# Computed maximum shift of a host atom, defect formation energy and outward shift of the neighbours: point defects in crystals that contain aluminium

The table lists maximum shift of a host atom, defect formation energy and outward shift of the neighbours for 8 point defects in crystals that contain aluminium, calculated with PET-OMat-S in UPET.

| crystal | crystal structure | defect | max. shift of a host atom (Å) | defect formation energy (eV) | mean outward shift of neighbours (Å) |
|---|---|---|---|---|---|
| ScAlGa2O6 | R3 | Sc vacancy, cell of 39 atoms | 0.377 | 12.39 | 0.127 |
| Mg2AlIn3O8 | R-3m | In vacancy, cell of 27 atoms | 0.202 | 7.64 | 0.166 |
| CeAl2 | cubic Laves | Al-on-Ce antisite, cell of 24 atoms | 0.145 | 0.15 | −0.019 |
| Al2SbAs | R3m | Al-on-As antisite, cell of 28 atoms | 0.105 | 2.87 | 0.065 |
| AlCo | R-3m | Co-on-Al antisite, cell of 32 atoms | 0.089 | 0.03 | −0.047 |
| Cr2AlC | P6_3/mmc | Cr vacancy, cell of 31 atoms | 0.077 | 2.06 | −0.071 |
| GaAl3N4 | Pm | Ga-on-Al antisite (site 1 of 3), cell of 32 atoms | 0.059 | 1.94 | 0.054 |
| Al2Ni3Cu3 | P-4m2 | Cu vacancy (next to 4 Al, 2 Cu and 6 Ni), cell of 31 atoms | 0.043 | 1.24 | −0.030 |

Crystals whose outward shift of the neighbours is larger tend to have a higher defect formation energy as well. One case against the tendency is the Al-on-Ce antisite in CeAl2 versus the Cr vacancy in Cr2AlC: outward shift of the neighbours −0.019 Å against −0.071 Å, but defect formation energy 0.15 eV against 2.06 eV, so the defect formation energy of the Al-on-Ce antisite in CeAl2 is lower.

Defect energies are for neutral defects, with atoms exchanged with the pure elements.